Band gap, formation energy, effective electron mass and effective hole mass of crystals that contain oxygen, calculated

This memo covers 6 crystals that contain oxygen. For each, band gap, formation energy, effective electron mass and effective hole mass were calculated with PBEsol, using VASP.

| crystal | band gap (eV) | formation energy (eV/atom) | electron mass (mₑ) | hole mass (mₑ) |
|---|---|---|---|---|
| TiRuO3 (R3c) | 0.3 | −2.12 | 0.88 | 0.572 |
| TiGe2SnO6 (P4mm) | 1.1 | −1.76 | 0.47 | 0.738 |
| ZrHfGeO6 (P3m1) | 2.1 | −2.73 | 1.03 | 0.976 |
| LaSc3Bi2O9 (Cm) | 2.3 | −2.71 | 0.92 | 1.181 |
| CdAl2O4 (Cmcm) | 2.6 | −2.46 | 0.29 | 1.465 |
| Sn2Bi2O7 (Fd-3m) | 2.6 | −1.59 | 0.38 | 3.268 |

Sorting by effective hole mass roughly sorts by band gap too. A larger effective hole mass mostly means a larger band gap.